Calculated formation energy and mean nearest-neighbour distance for 11 crystals of space group P4/mmm are tabulated here. Method: PET-OMat-S, program: UPET. Only the mean atomic mass is not computed here. It is derived from the formula.

| crystal | formation energy (eV/atom) | mean atomic mass (u) | mean nearest-neighbour distance (Å) |
|---|---|---|---|
| Fe5Co2Pd3 | -0.03 | 71.6 | 2.55 |
| CuAg2Rh | 0.20 | 95.5 | 2.74 |
| LaZnPt2 | -0.72 | 148.6 | 2.86 |
| Al5Co4Ru | -0.61 | 47.2 | 2.49 |
| HfZnPd6 | -0.62 | 110.3 | 2.77 |
| NbRu6Mo | -0.06 | 99.4 | 2.71 |
| Cu2PtRh | 0.04 | 106.3 | 2.58 |
| AlCuPt2 | -0.70 | 120.2 | 2.67 |
| Co5NiCu2 | 0.09 | 60.1 | 2.47 |
| CoPdSi4 | -0.35 | 46.3 | 2.35 |
| HfVSiC | 0.16 | 67.4 | 2.32 |

Crystals with a larger mean nearest-neighbour distance mostly have a higher mean atomic mass. CuAg2Rh and Cu2PtRh run against this: CuAg2Rh has the larger mean nearest-neighbour distance (2.74 Å against 2.58 Å), yet its mean atomic mass is lower, 95.5 u against 106.3 u. The mean nearest-neighbour distance ranges from 2.32 Å for HfVSiC to 2.86 Å for LaZnPt2.